## Crystals of space group P6_3/m: density and birefringence

In this experiment the density and birefringence of 6 crystals of space group P6_3/m were computed with PBE, and VASP was used for all runs. The table collects the results.

| crystal | density (g/cm³) | birefringence, extraordinary less ordinary index |
|---|---|---|
| LaI3 | 5.21 | 0.14 |
| LaBr3 | 4.87 | 0.11 |
| LaCl3 | 3.73 | 0.09 |
| Si3N4 | 3.13 | 0.02 |
| SiP2O7 | 2.79 | 0.00 |
| SiAs2O7 | 3.58 | 0.00 |

The birefringence and the density move mostly in the same direction: a higher birefringence usually goes with a higher density. The birefringence of Si3N4 is higher than that of SiAs2O7, 0.02 compared with 0.00, and still its density is lower: 3.13 g/cm³ for Si3N4, 3.58 g/cm³ for SiAs2O7. Averaged over the 3 crystals that contain lanthanum, the density is 4.60 g/cm³, and over the remaining ones it is 3.17 g/cm³.